# Films that contain niobium: work function and density of states near the Fermi level

The table lists the work function and density of states near the Fermi level of 10 films that contain niobium. All values were calculated with PBE in VASP 6.6.1. The crystal structures had been relaxed beforehand with PBEsol.

```
crystal	crystal structure	film	work function (eV)	DOS within 0.2 eV of the Fermi level (states/eV per atom)
NbWO4(010)	Cmmm	7.0 Å	5.2	0.464
NbSiAs(100)	P4/nmm	10.4 Å	4.4	0.415
TaNb(010)	Cmmm	7.0 Å	4.7	1.304
Ti2NbAl3(10-10)	P-3m1	15.6 Å	4.0	0.787
TiNbSi2Ge2(100)	C2	4.3 Å	4.3	0.512
NbWSi4(110)	–	9 Å, Nb at the surface	3.7	0.585
NbAl2Ni(100)	I-4m2	5.7 Å	4.2	0.728
NbWSi2Ge2(010)	Cm	9.8 Å	4.5	0.509
Nb5Mn3Cr2(010)	–	11 Å, Cr at the surface	4.6	1.075
Nb2CN(10-10)	P-3m1	5.2 Å	3.5	0.432
```

At 1.304 states/eV per atom, the density of states near the Fermi level of TaNb(010) is the highest in the set. The density of states near the Fermi level of NbSiAs(100) is the lowest, at 0.415 states/eV per atom. We find no clear link between the density of states near the Fermi level and the work function here. For the 4 crystals that contain silicon, the mean density of states near the Fermi level is 0.505 states/eV per atom, against 0.798 states/eV per atom for the rest.